This table lists the band gaps of 9 crystals that contain silicon, calculated with r2SCAN in GPAW. Prior to these calculations, all structures had been relaxed using PBEsol. Mean atomic masses are derived from the formulas and do not depend on the calculations.

```
crystal               band gap (eV)  mean atomic mass (u)
SiO2 (I4_1/amd)                 7.1                 20.03
Si3N4 (Fd-3m)                   4.0                 20.04
SiGeO4 (Pmn2_1)                 3.5                 27.45
SiGe (Pm)                       0.5                 50.36
Mg2Si (antifluorite)            0.4                 25.56
Si5Pb3C4 (P3m1)                 0.0                 67.51
SiGePbC (P3m1)                  0.0                 79.98
Ta2Si (I4/mcm)                  0.0                129.99
NbSiC2 (P6_3mc)                 0.0                 36.25
```

The band gap and the mean atomic mass broadly move in opposite directions: where the band gap is larger, the mean atomic mass is usually lower. SiGeO4 and Mg2Si run against the tendency: with a band gap of 3.5 eV against 0.4 eV, SiGeO4 has the larger band gap, whereas its mean atomic mass, 27.45 u against 25.56 u, is higher.